# Table of calculated surface energy, ionisation energy and band gap: films that contain selenium

The table lists the surface energy, ionisation energy and band gap of 9 films that contain selenium, calculated with PBEsol in Quantum ESPRESSO.

```
crystal           crystal structure    film  surface energy (J/m²)  ionisation energy (eV)  band gap (eV)
Pb5SeS4(010)                   Immm   8.9 Å                   0.29                    4.43          0.804
CsInSe3(100)                 P2_1/c   8.0 Å                   0.08                    4.71          1.764
ZnCd2SeS2(010)                 Imm2   6.1 Å                   0.47                    5.51          1.589
Zn4Te2SeS(11-20)               P3m1   6.1 Å                   0.29                    5.62          2.185
ZnCd3Se3S(010)                   Cm  10.4 Å                   0.28                    5.77          1.519
Zn4CdSe4S(100)                 Imm2   4.0 Å                   0.34                    5.82          2.338
ZnSe(11-20)                wurtzite   7.9 Å                   0.36                    5.85          2.160
MgZnSe2(11-20)                 P3m1   8.2 Å                   0.39                    6.05          2.389
Mg4TeSe3(010)                    Cm   4.3 Å                   0.38                    6.20          2.948
```

Ranking the crystals by band gap and by ionisation energy gives broadly similar orders, with a larger band gap usually meaning a higher ionisation energy. Counter to this tendency, the ionisation energy of CsInSe3(100) (4.71 eV) is lower than that of ZnCd3Se3S(010) (5.77 eV), even though the band gap of CsInSe3(100) is larger (1.764 eV vs 1.519 eV). Mg4TeSe3(010) has the highest ionisation energy in the table, at 6.20 eV, and Pb5SeS4(010) the lowest, at 4.43 eV. Averaged over the 6 crystals that contain zinc, the ionisation energy is 5.77 eV, compared with 5.11 eV for the rest.